Listed below are 14 point defects in crystals that contain tungsten with their substitution energy and maximum gap near the Fermi level, as obtained from rev-vdW-DF2 calculations in Quantum ESPRESSO.

| crystal | crystal structure | defect | substitution energy (eV) | max. gap near the Fermi level (eV) |
|---|---|---|---|---|
| WMoTe3S | P3m1 | Se-doped, cell of 24 atoms | −0.73 | 0.39 |
| WMo3Se8 | Pmm2 | Nb-doped, cell of 24 atoms | −0.47 | 0.71 |
| WMoTe3Se | P3m1 | Br-doped, cell of 24 atoms | 0.76 | 0.44 |
| WTe2 | P6_3/mmc | I-doped, cell of 24 atoms | 0.83 | 0.51 |
| W4TeSe6S | P3m1 | I-doped, cell of 48 atoms | 0.86 | 0.53 |
| W2Te3S | P3m1 | Cl-doped, cell of 24 atoms | 1.20 | 0.39 |
| WMo3Te4Se4 | P3m1 | Bi-doped, cell of 48 atoms | 1.22 | 0.28 |
| WMo2Se2S4 | P3m1 | As-doped, cell of 36 atoms | 1.42 | 0.37 |
| WMo3Te5Se3 | P3m1 | Sb-doped, cell of 36 atoms | 1.55 | 0.21 |
| WSeS | P-6m2 | P-doped, cell of 24 atoms | 1.67 | 0.65 |
| WTeSe | P-6m2 | Sb-doped, cell of 24 atoms | 1.81 | 0.62 |
| WMoTe2Se2 | P3m1 | Bi-doped, cell of 24 atoms | 1.94 | 0.43 |
| WS2 | P6_3/mmc | As-doped, cell of 24 atoms | 2.20 | 0.74 |
| WMoSe4 | P-6m2 | In-doped, cell of 24 atoms | 4.30 | 0.38 |

The largest maximum gap near the Fermi level in the table belongs to As-doped WS2 (0.74 eV), the smallest maximum gap near the Fermi level to Sb-doped WMo3Te5Se3 (0.21 eV). The data give no consistent trend of maximum gap near the Fermi level with substitution energy. The defects considered carry no charge. Atoms added or removed are exchanged with the pure elements.